The table lists the volume per atom, formation energy and minimum direct gap of 8 crystals that contain silicon, calculated with MS2 in VASP.

```
crystal            volume per atom (Å³)  formation energy (eV/atom)  minimum direct gap (eV)
Si7GeSn2 (Imm2)                    22.9                       0.127                    0.213
Si3Ge5Sn2 (I-4m2)                  24.0                       0.091                    0.424
SiGe4 (I-4m2)                      22.3                       0.022                    0.663
Si3Ge5 (P3m1)                      21.8                       0.039                    0.852
Si5GeSnC5 (R3)                     12.6                       0.086                    2.550
HfTiSi2O8 (I-4m2)                  10.2                      -3.149                    3.102
Hf2SiSnO8 (P2)                     10.8                      -2.959                    4.352
MgSiO3 (Imm2)                       8.6                      -2.757                    5.135
```

Of all entries, MgSiO3 has the largest minimum direct gap, 5.135 eV, and Si7GeSn2 the smallest, 0.213 eV. The volume per atom generally runs against the minimum direct gap: a larger minimum direct gap mostly comes with a smaller volume per atom. Si3Ge5Sn2 has a larger minimum direct gap than Si7GeSn2 (0.424 eV against 0.213 eV), yet its volume per atom is larger: 24.0 Å³ against 22.9 Å³. Averaged over the 5 crystals that contain germanium, the minimum direct gap is 0.940 eV, compared with 4.196 eV for the rest.